Below you will find 9 films that contain sulfur. Their ionisation energy, electron affinity and band gap were computed with PBEsol in GPAW. We did not relax the structures with the same method. They had already been relaxed with LDA.

| crystal | crystal structure | film | ionisation energy (eV) | electron affinity (eV) | band gap (eV) |
|---|---|---|---|---|---|
| Sc2SeS2(100) | I-4m2 | 7.6 Å | 5.69 | 5.3 | 0.4 |
| ZrSnS4(110) | Imma | 5.1 Å | 5.98 | 5.0 | 0.9 |
| ZnHg2Te2S(010) | – | 13 Å, S at the surface | 5.09 | 4.8 | 0.3 |
| AlInS3(10-10) | P6_3/mmc | 6.8 Å | 5.74 | 4.8 | 1.0 |
| HfSnS3(010) | Pnma | 7.4 Å | 5.87 | 4.4 | 1.5 |
| ZrPbS3(010) | Pnma | 7.4 Å | 5.91 | 4.4 | 1.5 |
| SiS2(110) | I-42d | 5.7 Å | 6.32 | 4.2 | 2.1 |
| PbS(001) | rock salt | 17.5 Å | 4.33 | 3.5 | 0.8 |
| Cd2TeS(11-20) | P3m1 | 4.3 Å | 5.76 | 3.4 | 2.3 |

Among these crystals, SiS2(110) has the highest ionisation energy (6.32 eV) and PbS(001) the lowest (4.33 eV). If you compare pairs of crystals, the one with the larger band gap mostly also has the higher ionisation energy. An example that breaks the pattern: Cd2TeS(11-20) (band gap 2.3 eV, ionisation energy 5.76 eV) and ZrSnS4(110) (band gap 0.9 eV, ionisation energy 5.98 eV). Although the band gap of Cd2TeS(11-20) is larger, its ionisation energy is lower.